**Calculated maximum atomic spin moment and change in volume per atom for nickel-doped crystals**

The table lists maximum atomic spin moment and change in volume per atom for 13 nickel-doped crystals. All values were calculated with PBEsol in the unnamed code.

```
crystal     crystal structure                      defect  max. spin moment of an atom (μB)  change in volume (%)
ZnS               zinc blende  Ni-doped, cell of 32 atoms                             1.166                  -0.9
LiNbO3                    R-3  Ni-doped, cell of 40 atoms                             1.061                  -0.8
Mg3MnO4                  C2/m  Ni-doped, cell of 48 atoms                             4.027                  -0.8
Rh3Se8                    R-3  Ni-doped, cell of 33 atoms                             0.183                  -0.5
Fe2Co3Ge                P-3m1  Ni-doped, cell of 36 atoms                             2.787                  -0.5
In2Cu2SeS3                 C2  Ni-doped, cell of 32 atoms                             0.622                  -0.4
TiFeO3                    R-3  Ni-doped, cell of 40 atoms                             3.332                  -0.1
Fe2B                   I4/mcm  Ni-doped, cell of 24 atoms                             1.881                   0.1
AlN                  wurtzite  Ni-doped, cell of 72 atoms                             1.610                   0.1
SiC                      P3m1  Ni-doped, cell of 70 atoms                             0.790                   0.1
LaAlO3                   R-3c  Ni-doped, cell of 70 atoms                             0.755                   0.2
BN                   wurtzite  Ni-doped, cell of 72 atoms                             1.444                   2.0
LiSiBO4                   I-4  Ni-doped, cell of 35 atoms                             1.748                   4.8
```

4.027 μB for Ni-doped Mg3MnO4 is the largest maximum atomic spin moment listed. The smallest is 0.183 μB, for Ni-doped Rh3Se8. Here the maximum atomic spin moment varies without a clear connection to the change in volume per atom. Mean maximum atomic spin moment: 2.667 μB for the 3 crystals that contain iron, 1.341 μB for the others.